Results for crystals of two elements: formation energy, density and mean nearest-neighbour distance

Listed below are 9 crystals of two elements together with their formation energy, density and mean nearest-neighbour distance, as calculated with PET-OMAD-S using UPET 0.3.1. The mean atomic mass follows from the chemical formula, so it does not depend on the calculations.

```
crystal           formation energy (eV/atom)  density (g/cm³)  mean atomic mass (u)  mean nearest-neighbour distance (Å)
Ir3Ru (Imm2)                          0.0170           20.331                   169                               2.6749
VPt2 (Immm)                          −0.5692           17.254                   147                               2.6742
TaRu (R-3m)                          −0.0605           14.852                   141                               2.6934
WMo (P3m1)                            0.4266           14.557                   140                               2.6852
TiTa (CsCl type)                      0.0923           11.266                   114                               2.7980
SnP (WC type)                         0.0986            5.827                    75                               2.7898
SnS (Pnma)                           −0.5032            5.389                    75                               2.6253
ZnSe (wurtzite)                      −0.6701            5.357                    72                               2.4393
Be3Cu (C2/m)                         −0.0676            4.351                    23                               2.2156
```

The highest formation energy in the table belongs to WMo (0.4266 eV/atom), the lowest to ZnSe (−0.6701 eV/atom). In general, a larger mean nearest-neighbour distance goes with a higher formation energy, although the trend is not strict.

The trend does not hold for VPt2 and Be3Cu. Although the mean nearest-neighbour distance of VPt2 is larger, at 2.6742 Å compared with 2.2156 Å, its formation energy is lower: −0.5692 eV/atom against −0.0676 eV/atom. TaRu and WMo have nearly the same mean nearest-neighbour distance, 2.6934 Å and 2.6852 Å, but clearly different values of formation energy, −0.0605 eV/atom and 0.4266 eV/atom.